Each row gives one of 15 films with (11-20) faces. The columns hold the minimum direct gap, electron affinity and ionisation energy, as calculated with PBE+D3(BJ) in GPAW. Before these calculations, each structure had been relaxed with PBE.

```
crystal            crystal structure   film  minimum direct gap (eV)  electron affinity (eV)  ionisation energy (eV)
Sr2AgAuBi2(11-20)              P-6m2  9.8 Å                    0.290                   3.535                   3.825
CdSnP2(11-20)                    R3m  8.5 Å                    0.567                   4.500                   5.067
SiPb(11-20)                 wurtzite  8.8 Å                    0.645                   4.145                   4.519
In2SbAs(11-20)                   R3m  9.1 Å                    0.675                   4.060                   4.735
AlGaAsN(11-20)                  P3m1  5.4 Å                    0.817                   4.630                   5.112
In4CdAs4S(11-20)                 R3m  4.3 Å                    1.530                   3.657                   5.187
ZnCdO2(11-20)                   P3m1  3.4 Å                    1.563                   4.342                   5.869
AlGa2SbAs2(11-20)               P3m1  4.2 Å                    1.663                   3.540                   5.059
ZnCdTe2(11-20)                  P3m1  9.0 Å                    1.708                   3.709                   5.417
HgCdSe2(11-20)                  P3m1  4.4 Å                    1.726                   3.983                   5.709
Cd2AsCl(11-20)                  P3m1  4.5 Å                    2.094                   3.587                   5.397
CdTe(11-20)                 wurtzite  4.7 Å                    2.423                   3.084                   5.507
Mg2SeS(11-20)                   P3m1  8.3 Å                    2.959                   3.456                   6.392
ZnBeTeS(11-20)                   R3m  3.9 Å                    3.399                   2.601                   5.872
CaClF(11-20)                P6_3/mmc  5.9 Å                    4.763                   1.897                   6.659
```

Of all entries, CaClF(11-20) shows the largest minimum direct gap (4.763 eV). The smallest minimum direct gap belongs to Sr2AgAuBi2(11-20) (0.290 eV). The ionisation energy and the minimum direct gap tend to rise together. Some crystals do not follow this.

ZnCdO2(11-20) and Cd2AsCl(11-20) do not fit the tendency. The ionisation energy is 5.869 eV for ZnCdO2(11-20) and 5.397 eV for Cd2AsCl(11-20). The minimum direct gap is 1.563 eV for ZnCdO2(11-20) and 2.094 eV for Cd2AsCl(11-20), so the minimum direct gap of ZnCdO2(11-20) is smaller. ZnCdO2(11-20) and ZnBeTeS(11-20) have nearly the same ionisation energy, at 5.869 eV and 5.872 eV. Their minimum direct gap differs clearly, at 1.563 eV and 3.399 eV.